The data set covers 12 crystals that contain niobium. For each crystal it gives formation energy, density and density of states near the Fermi level, calculated with LDA using VASP 6.6.1.

| crystal | formation energy (eV/atom) | density (g/cm³) | DOS within 0.2 eV of the Fermi level (states/eV per atom) |
|---|---|---|---|
| Nb2PtIrMo4 (Pm) | -0.2277 | 12.83 | 1.13 |
| NbAlWC (P-6m2) | -0.3001 | 9.68 | 0.38 |
| NbCo2Ir (P4/mmm) | -0.3951 | 13.46 | 0.82 |
| TiNbSi4 (F222) | -0.6548 | 5.04 | 0.25 |
| HfTaNbC3 (I4mm) | -0.7874 | 12.08 | 0.31 |
| HfTaNbC3 (P3m1) | -0.8068 | 12.07 | 0.27 |
| NbVCN (R3m) | -0.9872 | 7.34 | 0.42 |
| HfNb3N4 (P-6m2) | -1.6249 | 10.02 | 0.18 |
| ZrTaNbN3 (Imm2) | -1.6497 | 10.49 | 0.38 |
| NbWO4 (I-4m2) | -2.5960 | 8.64 | 0.23 |
| Ba2TiNbO6 (P4/mmm) | -3.4261 | 6.61 | 0.21 |
| Sr2ZrNbO6 (P4/mmm) | -3.4513 | 5.64 | 0.21 |

The density of states near the Fermi level ranges from 0.18 states/eV per atom for HfNb3N4 to 1.13 states/eV per atom for Nb2PtIrMo4. A higher density of states near the Fermi level tends to go with a higher formation energy. ZrTaNbN3 and TiNbSi4 are one exception to this. The density of states near the Fermi level of ZrTaNbN3 is higher (0.38 states/eV per atom against 0.25 states/eV per atom). Its formation energy is lower (-1.6497 eV/atom against -0.6548 eV/atom).